Films with (11-20) faces and their mean nearest-neighbour distance, surface energy and electron affinity

We calculated the mean nearest-neighbour distance, surface energy and electron affinity of 10 films with (11-20) faces with r2SCAN+D3(BJ), using the unnamed code, and the results are listed below.

| crystal | crystal structure | film | mean nearest-neighbour distance (Å) | surface energy (J/m²) | electron affinity (eV) |
|---|---|---|---|---|---|
| Sr2N(11-20) | R-3m | 7.6 Å | 2.374 | 0.71 | 1.953 |
| KYS2(11-20) | R-3m | 4.1 Å | 2.733 | 0.71 | 2.000 |
| Y2ScAlO6(11-20) | P-6m2 | 3.5 Å | 1.946 | 1.26 | 2.007 |
| AlN(11-20) | P6_3/mmc | 6.6 Å | 1.873 | 2.51 | 2.425 |
| NaAuSe(11-20) | P6_3/mmc | 4.4 Å | 2.541 | 0.52 | 2.896 |
| ScAl2InN4(11-20) | P3m1 | 8.3 Å | 1.928 | 1.79 | 3.149 |
| Zn2BeTeSe2(11-20) | P3m1 | 6.0 Å | 2.317 | 0.59 | 3.657 |
| GaInP2(11-20) | P3m1 | 4.0 Å | 2.338 | 0.68 | 3.724 |
| LiSbO3(11-20) | R-3 | 10.4 Å | 1.955 | 1.68 | 4.818 |
| MgZn2N2(11-20) | P-3m1 | 5.0 Å | 2.035 | 2.22 | 4.830 |

Sorting by mean nearest-neighbour distance does not bring any clear order into electron affinity for this set. Among these crystals, MgZn2N2(11-20) has the largest electron affinity (4.830 eV) and Sr2N(11-20) the smallest (1.953 eV). Compare Y2ScAlO6(11-20) and LiSbO3(11-20). Their mean nearest-neighbour distance is close (1.946 Å versus 1.955 Å), while their electron affinity is not (2.007 eV versus 4.818 eV).